Lattice parameter a and elastic constant C11 calculated for crystals of the Cu3Au type

The table contains 8 crystals of the Cu3Au type together with their lattice parameter a and elastic constant C11, which were calculated with PET-OMAD-S in UPET 0.3.1.

| crystal | a (Å) | C11 (GPa) |
|---|---|---|
| LiPt3 | 3.82 | 299.7 |
| Pt3Sn | 4.00 | 269.4 |
| Zr3Hf | 4.45 | 89.1 |
| Au3Pb | 4.28 | 100.3 |
| TaAg3 | 4.08 | 141.5 |
| LaBi3 | 4.96 | 57.0 |
| TaCo3 | 3.59 | 381.2 |
| LuMg3 | 4.57 | 24.6 |

I found that a higher elastic constant C11 usually went together with a smaller lattice parameter a. LaBi3 and LuMg3 went against this. With 57.0 GPa, LaBi3 had a higher elastic constant C11 than LuMg3, which had 24.6 GPa. Even so, the lattice parameter a of LaBi3, 4.96 Å, was larger than that of LuMg3, 4.57 Å. At the top end, the elastic constant C11 of TaCo3 was 381.2 GPa. At the bottom end was LuMg3, with an elastic constant C11 of 24.6 GPa.